# Table of computed band gaps for crystals of four elements

For 10 crystals of four elements, the band gaps given here were obtained from calculations with r2SCAN, performed in VASP. The calculations rest on crystal structures obtained beforehand by relaxation with PBE+D3(BJ). The mean atomic mass follows from the formula of each compound and is included for reference, not as a calculated result.

```
crystal      structure  mean atomic mass (u)  band gap (eV)
Nb3ReSe4S4        P3m1                  75.8          0.000
VMo2Se2S4           Cm                  58.8          0.000
HfNbMo2S8        P-6m2                  60.0          0.000
NbReTeS3          P3m1                  83.8          0.000
ZrMoPI            Pmm2                  86.3          0.000
PtSnSe2S2         P3m1                  89.3          0.407
PrBiTe2Cl2        P4mm                 112.7          0.478
W3MoSe2S6         P3m1                  83.1          0.765
W3MoSe3S5           Cm                  87.1          0.862
La3ScGa2Te9       P31m                 116.6          0.928
```

The 3 crystals that contain niobium have a mean band gap of 0.000 eV, while the remaining crystals have a mean of 0.491 eV. A larger band gap is, for the most part, accompanied by a higher mean atomic mass. A counterexample is provided by W3MoSe2S6 and ZrMoPI. With a band gap of 0.765 eV, W3MoSe2S6 exceeds the 0.000 eV of ZrMoPI in this respect, yet its mean atomic mass is lower: 83.1 u, as opposed to 86.3 u for ZrMoPI.